Density and band gap calculated for crystals of space group Cm

Using VASP 6.6.1 with LDA, we calculated the density and band gap of 9 crystals of space group Cm. The table summarizes the values. No calculation was needed for the mean atomic mass, since it follows from the formula.

```
crystal      mean atomic mass (u)  density (g/cm³)  band gap (eV)
InAuSn                      143.5           10.178           0.00
InAgSn                      113.8            8.104           0.00
InCuSn                       99.0            8.072           0.00
InNiSn                       97.4            8.644           0.00
GaInSe3                      84.3            5.931           0.34
TiW3Si5                      82.2            9.833           0.00
Ga2In4As3P3                  76.4            5.227           0.21
GaInCd3GeO8                  51.6            6.857           0.45
MgZn3O4                      35.6            5.157           1.35
```

Of the crystals in the table, InAuSn has the highest density, at 10.178 g/cm³, and MgZn3O4 has the lowest, at 5.157 g/cm³. In most cases, a higher density goes together with a smaller band gap. One exception: GaInCd3GeO8 has a higher density than Ga2In4As3P3 (6.857 g/cm³ against 5.227 g/cm³), while the band gap of GaInCd3GeO8 is larger (0.45 eV against 0.21 eV). Two crystals with nearly equal density are Ga2In4As3P3 (5.227 g/cm³) and MgZn3O4 (5.157 g/cm³). Their band gap still differs clearly: 0.21 eV for Ga2In4As3P3, 1.35 eV for MgZn3O4. The 3 crystals that contain gallium have a mean density of 6.005 g/cm³. For the others, the mean is 8.331 g/cm³. The series InCuSn 8.072 g/cm³, InAgSn 8.104 g/cm³, InAuSn 10.178 g/cm³ replaces one element by the next one down its group. The density increases at every step.

Volumes calculated with LDA tend to be a little smaller than measured ones, which makes the densities a little too high.